The table below gives the effective hole mass, mean nearest-neighbour distance and minimum direct gap of 19 crystals of space group R3m. All values were obtained from PBEsol calculations carried out in VASP 6.6.1.

| crystal | hole mass (mₑ) | mean nearest-neighbour distance (Å) | minimum direct gap (eV) |
|---|---|---|---|
| Ga7As6P | 0.09 | 2.43 | 0.559 |
| Ga5As3P2 | 0.13 | 2.40 | 0.829 |
| Cd5Hg2S7 | 0.16 | 2.53 | 0.349 |
| Al3Ga2As2P3 | 0.23 | 2.38 | 1.290 |
| ZnAlAsSe | 0.23 | 2.43 | 1.327 |
| Ga5In2P7 | 0.23 | 2.37 | 0.939 |
| MgZn4Se5 | 0.26 | 2.45 | 1.336 |
| Tl3AsS3 | 0.37 | 2.59 | 0.717 |
| Zr4NiPt3Ge4 | 0.50 | 2.59 | 1.276 |
| Zn2Be3Cd2S7 | 0.71 | 2.21 | 1.734 |
| YAlB2N4 | 0.72 | 1.70 | 1.906 |
| Sc2B3N5 | 0.76 | 1.68 | 2.055 |
| HfSnO3 | 0.84 | 2.06 | 2.618 |
| Hf2GeN4 | 0.85 | 1.97 | 0.693 |
| BaSnPCl | 0.86 | 2.91 | 1.115 |
| Al2B3N5 | 1.01 | 1.62 | 3.535 |
| MgAl3GaCdO8 | 1.21 | 1.95 | 3.115 |
| RbLiTa2O6 | 1.55 | 2.03 | 2.539 |
| LuGaO3 | 1.68 | 2.07 | 1.383 |

In general, the minimum direct gap tends to be smaller where the mean nearest-neighbour distance is larger. MgZn4Se5 and Hf2GeN4 depart from this pattern: with 2.45 Å against 1.97 Å, MgZn4Se5 has the larger mean nearest-neighbour distance, yet its minimum direct gap of 1.336 eV is larger than the 0.693 eV found for Hf2GeN4. Hf2GeN4 and MgAl3GaCdO8 are almost indistinguishable in mean nearest-neighbour distance (1.97 Å against 1.95 Å), yet their minimum direct gap differs substantially, being 0.693 eV for Hf2GeN4 and 3.115 eV for MgAl3GaCdO8.